# Crystals of three elements: maximum zone-centre phonon frequency without LO shift, density of states near the Fermi level, volume per atom and formation energy

This table covers 7 crystals of three elements. Its columns give the maximum zone-centre phonon frequency without LO shift, density of states near the Fermi level, volume per atom and formation energy. The numbers come from BLYP calculations run in SIESTA.

| crystal | structure | max. phonon at Γ, no LO shift (cm⁻¹) | DOS within 0.2 eV of the Fermi level (states/eV per atom) | volume per atom (Å³) | formation energy (eV/atom) |
|---|---|---|---|---|---|
| HfWO4 | P4/mmm | 614.69 | 0.9 | 10.9 | −2.5673 |
| VRuO4 | Cmmm | 673.98 | 0.7 | 10.6 | −1.8453 |
| Y2ZnPt | P4/mmm | 180.84 | 0.6 | 22.7 | −0.9538 |
| ZrRuC | P-62m | 366.27 | 0.5 | 13.4 | −0.3386 |
| ZrMo3N4 | P2/m | 561.99 | 0.5 | 11.1 | −0.7905 |
| CaZrSb2 | R-3m | 171.90 | 0.2 | 30.0 | −0.8728 |
| CaZrP2 | R-3m | 316.23 | 0.1 | 22.3 | −1.3937 |

Let us start with the maximum zone-centre phonon frequency without LO shift. VRuO4 has the highest maximum zone-centre phonon frequency without LO shift in the table, at 673.98 cm⁻¹. CaZrSb2 has the lowest, at 171.90 cm⁻¹. The order by volume per atom is the exact reverse of the order by maximum zone-centre phonon frequency without LO shift. This holds for every crystal in the table. The method BLYP usually gives slightly larger volumes than measured. This in turn gives slightly lower densities.